### Calculated outward shift of the neighbours, maximum shift of a host atom and gap between filled and empty levels of point defects in crystals that contain sulfur

The table below lists 9 point defects in crystals that contain sulfur with their outward shift of the neighbours, maximum shift of a host atom and gap between filled and empty levels. All values were calculated with PBEsol in VASP.

```
crystal     crystal structure                                                              defect  mean outward shift of neighbours (Å)  max. shift of a host atom (Å)  gap between filled and empty levels (eV)
HgS               zinc blende                                        Hg vacancy, cell of 31 atoms                                −0.180                            0.2                                     0.000
Zn3SeS2                   R3m                                  S-on-Se antisite, cell of 24 atoms                                −0.082                            0.1                                     1.647
BiSbTe2S                    –  Sb-on-Te antisite (next to 2 Bi and 1 Sb), sheet, cell of 20 atoms                                −0.082                            0.2                                     0.000
Zn3Te2S                  P3m1                          Te vacancy (site 2 of 4), cell of 35 atoms                                −0.376                            0.7                                     0.213
CdZnS2                    R3m                          Cd vacancy (site 2 of 2), cell of 31 atoms                                −0.214                            0.2                                     0.000
WSeS                        –                           S-on-Se antisite, sheet, cell of 36 atoms                                −0.006                            0.0                                     1.799
Mn2SeS                   R-3m                                  Se-on-S antisite, cell of 28 atoms                                 0.108                            0.1                                     0.198
TiP2S6                   Fdd2                                        Ti vacancy, cell of 35 atoms                                −0.093                            1.3                                     0.926
Mg6Te2SeS3               Pmm2                    S-on-Te antisite (site 2 of 2), cell of 24 atoms                                −0.249                            0.3                                     1.612
```

The outward shift of the neighbours ranges from −0.376 Å for the Te vacancy in Zn3Te2S up to 0.108 Å for the Se-on-S antisite in Mn2SeS. On the whole, a larger maximum shift of a host atom goes with a smaller outward shift of the neighbours in this table. Expect some exceptions. Compare the Ti vacancy in TiP2S6 with the Cd vacancy in CdZnS2: the Ti vacancy in TiP2S6 has a larger maximum shift of a host atom (1.3 Å versus 0.2 Å), and still its outward shift of the neighbours of −0.093 Å is larger than the −0.214 Å of the Cd vacancy in CdZnS2. Averaged over the 3 crystals that contain tellurium, the outward shift of the neighbours is −0.236 Å, compared with −0.078 Å for the rest.